## Shear modulus, Poisson's ratio and elastic constant C33 in crystals that contain silver

The values in the following table are the shear modulus, Poisson's ratio and elastic constant C33 of 6 crystals that contain silver. I obtained them from SevenNet-l3i5 calculations carried out in SevenNet 0.13.0.

```
crystal,structure,shear modulus (GPa),Poisson's ratio,C33 (GPa)
Co4Cu3Ag,I4/mmm,57,0.36,245
Co3Ni2Ag,P-3m1,66,0.34,303
Al2Cu2Ag,R3m,33,0.37,183
Zr4Ti4CdAg3,I4mm,28,0.37,156
Li3Ag,P6_3/mmc,8,0.35,47
AlAg2BSe4,I-4,16,0.37,65
```

I find the highest shear modulus for Co3Ni2Ag and the lowest for Li3Ag, at 66 GPa and 8 GPa respectively. The order by elastic constant C33 and the order by shear modulus are identical for every crystal in the table.